Work function and density of states near the Fermi level of single layers

Below you'll find 16 single layers with their work function and density of states near the Fermi level. These are calculated values. The method was LDA, run in GPAW. The structures were not relaxed with the method used here. That step was done with r2SCAN+D3(BJ).

| crystal | work function (eV) | DOS within 0.2 eV of the Fermi level (states/eV per atom) |
|---|---|---|
| TaWMo2S8 | 6.05 | 0.27 |
| NbW3S8 | 6.07 | 0.30 |
| TaWMoS6 | 6.03 | 0.31 |
| VWMoS6 | 6.04 | 0.41 |
| TaWS4 | 6.13 | 0.43 |
| NbWS4 | 6.17 | 0.46 |
| In2Te3 | 5.63 | 0.49 |
| NbWSe4 | 5.63 | 0.53 |
| ReW2S6 | 4.11 | 0.55 |
| PtTe | 4.78 | 0.56 |
| ReMoS4 | 4.70 | 0.56 |
| ZrHfV2Se8 | 5.61 | 0.58 |
| TaMoSe4 | 5.71 | 0.60 |
| NbMoSe4 | 5.79 | 0.63 |
| NbWTe4 | 5.25 | 0.73 |
| YBr | 4.75 | 1.37 |

- The highest density of states near the Fermi level belongs to YBr, with 1.37 states/eV per atom. The lowest belongs to TaWMo2S8, with 0.27 states/eV per atom.
- Density of states near the Fermi level and work function mostly move in opposite directions. Where the density of states near the Fermi level is higher, the work function is usually smaller.
- NbMoSe4 and ReW2S6 go against this. NbMoSe4 has the higher density of states near the Fermi level, 0.63 states/eV per atom against 0.55 states/eV per atom. Yet its work function is larger, 5.79 eV against 4.11 eV.
- 8 crystals in the table contain sulfur. Their mean density of states near the Fermi level is 0.41 states/eV per atom, against 0.69 states/eV per atom for the others.